Listed are 12 nickel vacancies in crystals that contain nickel with their defect formation energy, maximum shift of a host atom and outward shift of the neighbours, all computed at the PET-OMat-S level in UPET 0.3.1.

```
crystal   crystal structure                                                defect  defect formation energy (eV)  max. shift of a host atom (Å)  mean outward shift of neighbours (Å)
ScNi2Si2             I4/mmm                          Ni vacancy, cell of 24 atoms                          1.40                           0.23                                -0.225
V13Ni3               P4/mmm            Ni vacancy (site 2 of 3), cell of 31 atoms                          2.07                           0.13                                -0.131
Ni23B6                Fm-3m           Ni vacancy (next to 4 Ni), cell of 28 atoms                          0.69                           0.10                                -0.102
Al3CoNi2              P-3m1                          Ni vacancy, cell of 35 atoms                          1.07                           0.12                                -0.078
Mg3HfNi8                R3m            Ni vacancy (site 1 of 4), cell of 35 atoms                          1.70                           0.09                                -0.071
FeNi6Pt              P4/mmm  Ni vacancy (next to 4 Fe and 8 Ni), cell of 31 atoms                          1.69                           0.04                                -0.031
FeNi3            Cu3Au type                          Ni vacancy, cell of 31 atoms                          1.76                           0.07                                -0.028
CoNiCu                 I4mm                          Ni vacancy, cell of 26 atoms                          1.60                           0.06                                -0.028
Ni2Si                  Pnma            Ni vacancy (site 1 of 2), cell of 23 atoms                          0.53                           0.07                                -0.023
AlCoNi                 P3m1                          Ni vacancy, cell of 26 atoms                          1.74                           0.06                                -0.018
HfNi5                 F-43m           Ni vacancy (16-fold site), cell of 23 atoms                          1.66                           0.02                                 0.013
NiSe2                  Pa-3                          Ni vacancy, cell of 23 atoms                          0.81                           0.07                                 0.063
```

The largest outward shift of the neighbours belongs to the Ni vacancy in NiSe2 (0.063 Å), the smallest outward shift of the neighbours to the Ni vacancy in ScNi2Si2 (-0.225 Å). A larger maximum shift of a host atom tends to go with a smaller outward shift of the neighbours. The Ni vacancy in NiSe2 and the Ni vacancy in FeNi6Pt run against the tendency. The Ni vacancy in NiSe2 has the larger maximum shift of a host atom, 0.07 Å against 0.04 Å, yet the larger outward shift of the neighbours, 0.063 Å against -0.031 Å.